Data on point defects in crystals that contain niobium: change in volume per atom and density of states near the Fermi level

Listed here are 20 point defects in crystals that contain niobium with their change in volume per atom and density of states near the Fermi level. All values were calculated with PBEsol in the unnamed plane-wave code.

| crystal | crystal structure | defect | change in volume (%) | DOS within 0.4 eV of the Fermi level (states/eV per atom) |
|---|---|---|---|---|
| Zr3Hf2NbN6 | P3m1 | Ta-doped, cell of 48 atoms | -0.024 | 0.282 |
| Nb3Ir | Pm-3n | 12.5% Pt | 0.229 | 0.793 |
| NbCr2 | cubic Laves | Fe-doped, cell of 24 atoms | -0.587 | 1.206 |
| Hf2TiNbC4 | C2/m | Cl-doped, cell of 32 atoms | 2.843 | 0.269 |
| NbB2 | P6/mmm | Ti-doped, cell of 24 atoms | -0.954 | 0.314 |
| Hf3Nb5N8 | Pmm2 | O-doped, cell of 32 atoms | 0.171 | 0.293 |
| Nb4O5 | P4_2/nmc | W-doped, cell of 36 atoms | -0.428 | 0.285 |
| NbWMo | P3m1 | Pb-doped, cell of 27 atoms | 1.057 | 0.569 |
| Nb4Al3 | P6/mmm | Hf-doped, cell of 28 atoms | 0.756 | 0.788 |
| NbN | WC type | Cr-doped, cell of 36 atoms | -1.306 | 0.154 |
| Nb5C2N3 | P-6m2 | 20% Ti | -1.594 | 0.484 |
| NbS | NiAs type | N-doped, cell of 36 atoms | -1.438 | 0.609 |
| NbAu2 | P6/mmm | 8.33% Pt | -0.658 | 0.319 |
| Nb | bcc | 3.12% Ba | 1.827 | 1.346 |
| Nb2Al3Cu | P6_3/mmc | 16.7% Pd | 0.590 | 0.377 |
| NbB | Cmcm | Al-doped, cell of 28 atoms | 3.139 | 0.251 |
| TiNbSi4 | F222 | Mn-doped, cell of 36 atoms | -1.099 | 0.343 |
| NbCrW2N4 | P3m1 | 12.5% S | 4.870 | 0.522 |
| TaNbAl6 | Cmmm | W-doped, −0.75% biaxial strain in the (010) plane, cell of 32 atoms | -0.529 | 0.183 |
| Nb2AlC | P6_3/mmc | Pb-doped, cell of 32 atoms | 1.468 | 0.373 |

At 1.346 states/eV per atom, the density of states near the Fermi level of Nb with 3.12% Ba is the highest in the table, while Cr-doped NbN has the lowest, 0.154 states/eV per atom. In this set of crystals, the density of states near the Fermi level does not follow the change in volume per atom in any clear way.